## Table of minimum direct gap and mean nearest-neighbour distance for crystals of two elements

The table lists the minimum direct gap and mean nearest-neighbour distance of 10 crystals of two elements. All values were calculated with PBEsol in SIESTA 5.4.2.

```
crystal,minimum direct gap (eV),mean nearest-neighbour distance (Å)
MgF2 (Pa-3),6.636,2.03
CaCl2 (Pbcn),5.613,2.72
CsCl (rock salt),5.166,3.40
PbF2 (Pnma),4.388,2.48
Sc2O3 (C2/m),3.769,2.07
TiO2 (P3_121),3.506,1.81
SnF2 (P4_12_12),3.453,2.20
WO3 (P2_1/c),1.737,1.81
Ag2Se (Pn-3m),1.506,2.46
RuS2 (Pa-3),0.677,2.26
```

The mean nearest-neighbour distance and the minimum direct gap appear unrelated in this table.